Below are distance to the site's neighbours and gap between filled and empty levels for 10 point defects in crystals that contain hafnium. They come from calculations with r2SCAN+D3(BJ)-ATM, carried out in the unnamed code.

| crystal | crystal structure | defect | mean distance to neighbours (Å) | gap between filled and empty levels (eV) |
|---|---|---|---|---|
| HfW2O8 | P-3m1 | Mo-doped, cell of 33 atoms | 1.76 | 4.11 |
| Hf3TiO8 | P-43m | Sb-doped, cell of 48 atoms | 2.01 | 0.63 |
| HfTi3O8 | Immm | Sn-doped, cell of 36 atoms | 2.05 | 2.45 |
| HfSiO4 | I4_1/amd | 12.5% V | 2.11 | 1.40 |
| Zr3Hf3N4O6 | Cm | C-doped, cell of 32 atoms | 2.18 | 0.56 |
| HfPtSi | Pnma | 12.5% Au | 2.54 | 0.00 |
| Hf2Te3S3 | – | 25% Zr, sheet | 2.61 | 0.00 |
| ZrHf3Se3S5 | Cm | Sc-doped, cell of 24 atoms | 2.61 | 0.00 |
| HfTi2Pt4Sb4 | I-42m | Ta-doped, cell of 44 atoms | 2.62 | 0.00 |
| HfS2 | CdI2 type | 12.5% Cl | 2.65 | 0.00 |

Broadly, a larger distance to the site's neighbours comes with a smaller gap between filled and empty levels in this table, although the pattern is not strict. The tendency does not hold for Sn-doped HfTi3O8 and Sb-doped Hf3TiO8. Although Sn-doped HfTi3O8 has the larger distance to the site's neighbours, 2.05 Å compared with 2.01 Å, its gap between filled and empty levels of 2.45 eV is larger than the 0.63 eV of Sb-doped Hf3TiO8. Averaged over the 5 crystals that contain oxygen, the gap between filled and empty levels is 1.83 eV. For the rest it is 0.00 eV.